# Calculated densities of states near the Fermi level of crystals of three elements

This table gives the densities of states near the Fermi level of 18 crystals of three elements. The values come from PBEsol calculations run in FLEUR MaX-R8.1. A note on structures. These were relaxed with PBE+D3(BJ) before the calculations here. The mean atomic mass comes straight from the formula. It is not an output of the calculations.

```json
[
  {"crystal": "NbMoS4", "structure": "P-6m2", "DOS within 0.2 eV of the Fermi level (states/eV per atom)": 0.428, "mean atomic mass (u)": 53},
  {"crystal": "NbPBr", "structure": "P3m1", "DOS within 0.2 eV of the Fermi level (states/eV per atom)": 0.882, "mean atomic mass (u)": 68},
  {"crystal": "TaReSe4", "structure": "P-6m2", "DOS within 0.2 eV of the Fermi level (states/eV per atom)": 0.772, "mean atomic mass (u)": 114},
  {"crystal": "HfSnS4", "structure": "C2/m", "DOS within 0.2 eV of the Fermi level (states/eV per atom)": 0.091, "mean atomic mass (u)": 71},
  {"crystal": "Cd2Au2O5", "structure": "P-3m1", "DOS within 0.2 eV of the Fermi level (states/eV per atom)": 0.566, "mean atomic mass (u)": 78},
  {"crystal": "HfTiSe4", "structure": "C2/m", "DOS within 0.2 eV of the Fermi level (states/eV per atom)": 0.218, "mean atomic mass (u)": 90},
  {"crystal": "NbSbS4", "structure": "P-6m2", "DOS within 0.2 eV of the Fermi level (states/eV per atom)": 0.633, "mean atomic mass (u)": 57},
  {"crystal": "Re2TeS3", "structure": "P3m1", "DOS within 0.2 eV of the Fermi level (states/eV per atom)": 0.802, "mean atomic mass (u)": 99},
  {"crystal": "BiSbS4", "structure": "P-6m2", "DOS within 0.2 eV of the Fermi level (states/eV per atom)": 0.635, "mean atomic mass (u)": 76},
  {"crystal": "TiTeS", "structure": "P-6m2", "DOS within 0.2 eV of the Fermi level (states/eV per atom)": 0.813, "mean atomic mass (u)": 69},
  {"crystal": "NbMoSe4", "structure": "P-6m2", "DOS within 0.2 eV of the Fermi level (states/eV per atom)": 0.467, "mean atomic mass (u)": 84},
  {"crystal": "SnTeSe", "structure": "P6_3mc", "DOS within 0.2 eV of the Fermi level (states/eV per atom)": 0.590, "mean atomic mass (u)": 108},
  {"crystal": "InHgO2", "structure": "P4mm", "DOS within 0.2 eV of the Fermi level (states/eV per atom)": 0.351, "mean atomic mass (u)": 87},
  {"crystal": "ReTeSe", "structure": "P6_3mc", "DOS within 0.2 eV of the Fermi level (states/eV per atom)": 0.804, "mean atomic mass (u)": 131},
  {"crystal": "NbAsS4", "structure": "P-6m2", "DOS within 0.2 eV of the Fermi level (states/eV per atom)": 0.664, "mean atomic mass (u)": 49},
  {"crystal": "Au2Hg2O5", "structure": "P-3m1", "DOS within 0.2 eV of the Fermi level (states/eV per atom)": 0.429, "mean atomic mass (u)": 97},
  {"crystal": "In2SeS2", "structure": "P-3m1", "DOS within 0.2 eV of the Fermi level (states/eV per atom)": 0.331, "mean atomic mass (u)": 75},
  {"crystal": "CuSnO2", "structure": "P4/nmm", "DOS within 0.2 eV of the Fermi level (states/eV per atom)": 0.392, "mean atomic mass (u)": 54}
]
```

Now compare mean atomic mass and density of states near the Fermi level. In this table there is no clear relation between them. Now group the crystals. Take the 3 that contain rhenium. Their density of states near the Fermi level averages 0.793 states/eV per atom. For the rest, the average is 0.499 states/eV per atom. In this set, NbPBr has the highest density of states near the Fermi level: 0.882 states/eV per atom. HfSnS4 lies at the other end, with 0.091 states/eV per atom.